Computed work function, surface energy and density of states near the Fermi level of selected films with (110) faces

This table holds calculated work function, surface energy and density of states near the Fermi level for 15 films with (110) faces. The calculations were done in VASP 6.6.1 at the PBE level.

| crystal | crystal structure | film | work function (eV) | surface energy (J/m²) | DOS within 0.2 eV of the Fermi level (states/eV per atom) |
|---|---|---|---|---|---|
| Pt(110) | fcc | 9.8 Å | 5.23 | 1.8 | 1.900 |
| Ni2PdPt(110) | Pmmm | 8.7 Å | 5.16 | 1.6 | 1.641 |
| Ni5Pt(110) | Pmmm | 8.4 Å | 5.16 | 1.7 | 1.714 |
| CoNiW2(110) | Pmmm | 10.9 Å | 5.09 | 2.6 | 0.934 |
| AlCo(110) | CsCl type | 14.1 Å | 4.86 | 2.1 | 0.514 |
| CoSi(110) | CsCl type | 17.7 Å | 4.82 | 0.9 | 0.677 |
| CuAu(110) | P4/mmm | 10.1 Å | 4.80 | 1.1 | 0.301 |
| AlNi(110) | CsCl type | 12.3 Å | 4.78 | 1.6 | 0.493 |
| ZnAl3FeNi3(110) | P4mm | 4.1 Å | 4.53 | 1.6 | 0.624 |
| MnNiSb(110) | half-Heusler | 4.2 Å | 4.35 | 1.2 | 0.663 |
| Ti2AlGa(110) | Pmmm | 9.3 Å | 4.29 | 1.6 | 1.133 |
| MoSi2(110) | I4/mmm | 4.6 Å | 4.14 | 2.1 | 0.713 |
| Ti4CN3(110) | P4/mmm | 10.7 Å | 3.15 | 1.3 | 0.457 |
| Li9Al4(110) | P-1 | 4.3 Å | 2.97 | 0.8 | 0.437 |
| ZrN(110) | rock salt | 9.8 Å | 2.76 | 2.5 | 0.373 |

In most cases, the crystals with a larger work function are also those with a higher density of states near the Fermi level. Compare AlCo(110) with Ti2AlGa(110). The work function of AlCo(110) is larger (4.86 eV against 4.29 eV), while its density of states near the Fermi level is lower (0.514 states/eV per atom against 1.133 states/eV per atom), contrary to the tendency.

CuAu(110) and MoSi2(110) form a further exception. Of the two, CuAu(110) has the larger work function, 4.80 eV versus 4.14 eV for MoSi2(110). Its density of states near the Fermi level, however, is lower: 0.301 states/eV per atom for CuAu(110) and 0.713 states/eV per atom for MoSi2(110). With a work function of 5.16 eV for Ni5Pt(110) and 5.09 eV for CoNiW2(110), the two are almost equal in work function. Their density of states near the Fermi level, however, differs clearly: 1.714 states/eV per atom against 0.934 states/eV per atom. Of the crystals in the table, Pt(110) has the largest work function (5.23 eV) and ZrN(110) the smallest (2.76 eV).